Using VASP 6.6.1 with PBE+D3(BJ), we calculated the mean nearest-neighbour distances of 18 crystals that contain nitrogen. The table summarises these values. The mean atomic mass is not a calculated result. It follows directly from the chemical formula.

| crystal | structure | mean atomic mass (u) | mean nearest-neighbour distance (Å) |
|---|---|---|---|
| AlB5N6 | P-62m | 13.8 | 1.49 |
| In2B2PN3 | P3m1 | 40.5 | 2.00 |
| MgSnN2 | P3m1 | 42.8 | 2.05 |
| AlB5P2N4 | P3m1 | 16.6 | 1.65 |
| Al3Ga3Sb2N4 | Amm2 | 49.1 | 2.06 |
| AlPN2 | P-6m2 | 21.5 | 1.81 |
| ScBN2 | R3 | 20.9 | 1.61 |
| GaSbAsN | R3m | 70.1 | 2.31 |
| B5Sb3N8 | P3m1 | 33.2 | 1.78 |
| CrN | I4/mmm | 33.0 | 1.92 |
| InBN2 | R3 | 38.4 | 1.63 |
| AlIn5N6 | P-6m2 | 57.1 | 2.06 |
| ScB5N6 | P-6m2 | 15.3 | 1.59 |
| GaB3PN3 | Pmm2 | 21.9 | 1.55 |
| Ga2PN | P-6m2 | 46.1 | 2.11 |
| SbAsPN | P3m1 | 60.4 | 2.29 |
| AlP3N4 | P-6m2 | 22.0 | 1.80 |
| Al2InBN4 | Amm2 | 29.5 | 1.72 |

The largest mean nearest-neighbour distance in the table belongs to GaSbAsN (2.31 Å). The smallest mean nearest-neighbour distance belongs to AlB5N6 (1.49 Å). There is a general tendency for the mean atomic mass to be higher in crystals whose mean nearest-neighbour distance is larger. Compare AlPN2 with InBN2. Although the mean nearest-neighbour distance of AlPN2 (1.81 Å) is larger than that of InBN2 (1.63 Å), the mean atomic mass of AlPN2 (21.5 u) is lower than that of InBN2 (38.4 u).